## Crystals of three elements: effective electron mass and band gap from calculation

The table lists the calculated effective electron mass and band gap of 6 crystals of three elements, obtained at the PBE+D3+SOC level with SIESTA. All crystal structures had been relaxed beforehand using PBE. The column of mean atomic masses derived from the formulas, not from the calculations.

```
crystal  structure  electron mass (mₑ)  mean atomic mass (u)  band gap (eV)
MgGeN2        R-3m               0.384                  31.2          2.172
KSrCl3      P4/mbm               0.459                  46.6          4.757
CsCu3S2      P-3m1               0.494                  64.6          1.949
KSrBr3      P4/mbm               0.374                  73.3          3.913
Cu5AgI6         Pm               0.162                  98.9          1.137
KSrI3       P4/mbm               0.317                 101.5          3.284
```

Broadly, the crystals with the higher mean atomic masses were those with the smaller effective electron masses. A counterexample came from CsCu3S2 and MgGeN2: with 64.6 u the mean atomic mass of CsCu3S2 was higher than the 31.2 u of MgGeN2, but its effective electron mass of 0.494 mₑ was larger than 0.384 mₑ. Along the series KSrCl3 0.459 mₑ, KSrBr3 0.374 mₑ, KSrI3 0.317 mₑ, in which one element moved down a group of the periodic table, the effective electron mass fell at every step.